## Density, mean nearest-neighbour distance and lattice parameter c of crystals of space group Pbcn

Here are 18 crystals of space group Pbcn, each with its density, mean nearest-neighbour distance and lattice parameter c. The numbers come from calculations with PET-OMat-S, run in UPET 0.3.1.

```
crystal	density (g/cm³)	mean nearest-neighbour distance (Å)	c (Å)
CdCl2	4.0	2.639	6.68
Y2O3	5.2	2.242	5.90
In2O3	7.2	2.170	5.68
PbO2	9.2	2.178	5.56
Ta2C	14.8	2.171	5.40
BiVO4	6.5	1.855	5.38
W2B	15.8	2.154	5.37
ZrO2	5.4	2.058	5.28
BiPO4	6.7	1.709	5.27
W2C	16.6	2.118	5.25
HfO2	9.4	2.047	5.25
TaBiO4	8.6	2.025	5.23
Mo2C	9.0	2.106	5.22
Ga2O3	6.3	1.964	5.19
Al2O3	4.0	1.875	4.98
MgH2	1.5	1.917	4.94
Mn2N	7.0	1.925	4.85
TaAlO4	7.3	1.905	4.81
```

There is a clear tendency here. The lattice parameter c is usually larger when the mean nearest-neighbour distance is larger. Mo2C and BiVO4 break the pattern. The mean nearest-neighbour distance of Mo2C, 2.106 Å, is larger than the 1.855 Å of BiVO4. Even so, its lattice parameter c is smaller: 5.22 Å against 5.38 Å. Of all the crystals here, CdCl2 has the largest lattice parameter c, at 6.68 Å. TaAlO4 has the smallest, at 4.81 Å.